**Table of estimated Vickers hardness and elastic constant C13 for crystals that contain aluminium**

The table below lists the estimated Vickers hardness and elastic constant C13 of 10 crystals that contain aluminium, all of which I calculated with CHGNet 0.3.0 in the chgnet package.

| crystal | structure | estimated Vickers hardness (GPa) | C13 (GPa) |
|---|---|---|---|
| AlN | wurtzite | 11 | 161.97 |
| InAlN2 | P3m1 | 9 | 112.75 |
| AlIn3N4 | R3m | 3 | 91.45 |
| GaAlP2 | P-4m2 | 3 | 65.75 |
| Al2BAs3 | P3m1 | 2 | 54.46 |
| AlAs | wurtzite | 2 | 53.55 |
| GaAlAs2 | P-4m2 | 2 | 46.70 |
| GaAlSb2 | P-4m2 | 1 | 39.82 |
| AlSb | wurtzite | 1 | 38.22 |
| InAlSb2 | P3m1 | 0 | 29.03 |

The highest elastic constant C13 in the table belongs to AlN (161.97 GPa), the lowest to InAlSb2 (29.03 GPa). A higher elastic constant C13 mostly goes with a higher estimated Vickers hardness in this table. In the series GaAlP2 65.75 GPa, GaAlAs2 46.70 GPa, GaAlSb2 39.82 GPa a single element is replaced by the next one down its group each time, and each replacement lowers the elastic constant C13.